This section reports the band gaps of 10 crystals that contain cadmium. The values were calculated with VASP, using HSE06. All structures were relaxed beforehand with r2SCAN, and these geometries were kept for the present calculations. The mean atomic mass listed for each crystal is fixed by its formula rather than computed.

| crystal | mean atomic mass (u) | band gap (eV) |
|---|---|---|
| Zn5CdSe2S4 (P3m1) | 60.46 | 2.52 |
| CdSiAsP (I2_12_12_1) | 61.60 | 1.88 |
| CdS (zinc blende) | 72.23 | 2.14 |
| ZnCdHgS3 (Imm2) | 79.09 | 1.69 |
| Cd2SeS (I2_12_12_1) | 83.96 | 1.76 |
| Cd2HgS3 (P3m1) | 86.93 | 1.37 |
| CdCu2SiTe4 (Aem2) | 97.25 | 0.00 |
| CdPbSeS (R3m) | 107.66 | 1.27 |
| Zn2Cd2HgTe5 (Cm) | 119.42 | 1.25 |
| CdPb2Te3 (P-3m1) | 151.60 | 0.55 |

In general, the mean atomic mass is lower where the band gap is larger. This does not hold for Zn2Cd2HgTe5 compared with CdCu2SiTe4. With a larger band gap, 1.25 eV versus 0.00 eV, Zn2Cd2HgTe5 nonetheless has a higher mean atomic mass, 119.42 u versus 97.25 u.